### The work function, density of states near the Fermi level and mean nearest-neighbour distance of films with (0001) faces from calculation

The following table reports calculated values of the work function, density of states near the Fermi level and mean nearest-neighbour distance for 17 films with (0001) faces, obtained at the PBEsol level in GPAW.

| crystal | crystal structure | film | work function (eV) | DOS within 0.2 eV of the Fermi level (states/eV per atom) | mean nearest-neighbour distance (Å) |
|---|---|---|---|---|---|
| Ga13C2(0001) | – | 12 Å, Ga at the surface | 3.8 | 0.2 | 2.16 |
| Al(0001) | hcp | 11.7 Å | 4.2 | 0.4 | 2.84 |
| Cu3Sn(0001) | – | 8 Å, Sn at the surface | 4.5 | 0.3 | 2.61 |
| Na3Zr3Al2(0001) | – | 10 Å, Na at the surface | 3.2 | 0.9 | 2.96 |
| Ag3Au2(0001) | – | 12 Å, Ag at the surface | 4.7 | 0.3 | 2.87 |
| Rh3W(0001) | P6_3/mmc | 6.5 Å | 5.3 | 1.4 | 2.62 |
| Co(0001) | – | 10 Å, Co at the surface | 5.1 | 1.0 | 2.41 |
| W2Mo5(0001) | – | 13 Å, Mo at the surface | 4.1 | 0.8 | 2.61 |
| TaMo4(0001) | – | 14 Å, Mo at the surface | 4.1 | 0.7 | 2.62 |
| Rh3Si2(0001) | P-3m1 | 5.0 Å | 4.6 | 0.6 | 2.39 |
| Sb(0001) | R-3m | 18.4 Å | 4.3 | 0.1 | 2.92 |
| TaSiAs(0001) | – | 9 Å, As at the surface | 4.5 | 0.3 | 2.59 |
| TiTa(0001) | – | 9 Å, Ta at the surface | 5.0 | 1.8 | 2.86 |
| Ti(0001) | P6/mmm | 12.1 Å | 3.4 | 1.0 | 2.63 |
| Ag(0001) | P6_3/mmc | 7.1 Å | 4.6 | 0.3 | 2.85 |
| Cd(0001) | hcp | 13.2 Å | 4.0 | 0.2 | 2.99 |
| NbSi2(0001) | P6_222 | 8.8 Å | 4.1 | 0.8 | 2.56 |

Within this table, the mean nearest-neighbour distance and the work function show no clear relation to each other. A similar mean nearest-neighbour distance does not guarantee a similar work function: Rh3W(0001) and W2Mo5(0001), with 2.62 Å and 2.61 Å, have work functions of 5.3 eV and 4.1 eV.